### Crystals of four elements and their formation energy, density, volume per atom and orbital moment of the most magnetic element

Here are 14 crystals of four elements. The columns show formation energy, density, volume per atom and orbital moment of the most magnetic element. These are calculated values. The method is PBEsol, and the program is the unnamed code.

| crystal | structure | formation energy (eV/atom) | density (g/cm³) | volume per atom (Å³) | orbital moment of the most magnetic element (μB) |
|---|---|---|---|---|---|
| Fe6SiGeB | P-6 | -0.3217 | 7.72 | 10.680 | 0.047 |
| ZnFe2Co4Si | P4/mmm | -0.2619 | 8.44 | 10.845 | 0.048 |
| ZnFe2Co4Si | P4/nmm | -0.2574 | 8.43 | 10.857 | 0.051 |
| La2MnZnO6 | R-3 | -2.6609 | 7.09 | 11.573 | -0.023 |
| SrMnSO6 | P312 | -1.8546 | 4.31 | 11.579 | -0.020 |
| SrMnSeO6 | P312 | -1.7242 | 4.71 | 12.437 | -0.021 |
| MnZnNiRh | Pmmm | -0.1888 | 9.39 | 12.462 | 0.017 |
| MnAlNiRh | Pmmm | -0.4652 | 8.02 | 12.607 | 0.017 |
| MnGaNiRh | Pmmm | -0.3417 | 9.37 | 12.677 | 0.018 |
| La2MnCdO6 | R-3 | -2.5366 | 7.09 | 12.677 | -0.027 |
| MnAlNiIr | Pmmm | -0.4185 | 10.84 | 12.742 | 0.031 |
| CaLa2MnO6 | R-3 | -2.9415 | 6.10 | 12.757 | -0.024 |
| BaSrMn2F12 | R-3m | -3.0247 | 4.51 | 12.955 | -0.023 |
| MnAlNiAu | Pmmm | -0.2302 | 10.50 | 13.345 | 0.022 |

The top value of the orbital moment of the most magnetic element belongs to ZnFe2Co4Si (P4/nmm): 0.051 μB. The bottom value belongs to La2MnCdO6: -0.027 μB. There is a trend here. Where the formation energy is higher, the orbital moment of the most magnetic element is mostly higher as well. MnZnNiRh and Fe6SiGeB break this trend. MnZnNiRh has the higher formation energy of the two, -0.1888 eV/atom against -0.3217 eV/atom. Yet its orbital moment of the most magnetic element is lower: 0.017 μB against 0.047 μB.